## Crystals that contain tantalum, Poisson's ratio, density and shear modulus

The table lists Poisson's ratio, density and shear modulus for 7 crystals that contain tantalum, calculated with PET-OMAD-S in UPET.

| crystal | Poisson's ratio | density (g/cm³) | shear modulus (GPa) |
|---|---|---|---|
| Ta3Nb (P2/m) | 0.4331 | 14.958 | 24 |
| ZrTaV4 (I2_12_12_1) | 0.4267 | 8.636 | 23 |
| Ta2CuRu (I4/mmm) | 0.3782 | 14.571 | 57 |
| LiTa2Mo (Heusler) | 0.3510 | 12.288 | 56 |
| Ti3Ta2Nb2N7 (R3m) | 0.2990 | 9.371 | 132 |
| TaNbSb2 (Pc) | 0.2984 | 10.362 | 65 |
| TiTaNbAl9 (Cm) | 0.1933 | 5.007 | 87 |

- Ti3Ta2Nb2N7 has the highest shear modulus in the table (132 GPa), ZrTaV4 the lowest (23 GPa).
- Crystals with a higher Poisson's ratio mostly have a lower shear modulus.
- Against the tendency: Poisson's ratio 0.4331 for Ta3Nb and 0.4267 for ZrTaV4, shear modulus 24 GPa and 23 GPa. The shear modulus of Ta3Nb is thus higher despite its higher Poisson's ratio.
- For Ti3Ta2Nb2N7 and TaNbSb2, Poisson's ratio is almost the same (0.2990, 0.2984), while shear modulus is clearly not (132 GPa, 65 GPa).
- The 4 crystals that contain niobium have a mean shear modulus of 77 GPa, the others one of 45 GPa.